Below are the band gap and effective electron mass of 11 crystals that contain oxygen. These were computed, not measured. We used PBE as run in CP2K. The crystal structures had been relaxed with r2SCAN before these calculations. The mean atomic mass in the table followed directly from each formula. The band gaps here came from PBE. Such gaps are usually smaller than measured ones.

```
crystal	structure	band gap (eV)	electron mass (mₑ)	mean atomic mass (u)
Ba2SrSn4PbO12	I4/mmm	0.875	0.183	61.82
ScAlBi2O6	P4/mmm	0.692	0.154	58.59
NaSn2BiO6	P4mm	1.087	0.267	56.54
BaSrHfTiO6	F-43m	2.431	0.628	54.73
Y2HfGeO7	Cm	2.186	0.585	49.18
KLaZr2O6	P4/mmm	2.960	0.522	45.64
Y2ScInO6	R3	3.868	0.479	43.36
HfZn4SiO8	I-4	2.499	0.344	42.58
Zn2SiSnO6	R3	2.415	0.258	37.35
LaMgAlO4	I4mm	2.363	0.343	36.31
KScZr2O6	Pmm2	3.031	2.679	36.25
```

- Of all the crystals, KScZr2O6 reached the largest effective electron mass: 2.679 mₑ. ScAlBi2O6 had the smallest effective electron mass: 0.154 mₑ.
- A larger band gap generally went with a larger effective electron mass. This was a tendency, not a strict rule.
- The tendency failed for Y2ScInO6 and BaSrHfTiO6. Y2ScInO6 had a larger band gap (3.868 eV against 2.431 eV). But its effective electron mass of 0.479 mₑ was smaller than the 0.628 mₑ of BaSrHfTiO6.
- Among the crystals that contain scandium, 3 in all, the effective electron mass averaged 1.104 mₑ. The remaining crystals averaged 0.391 mₑ.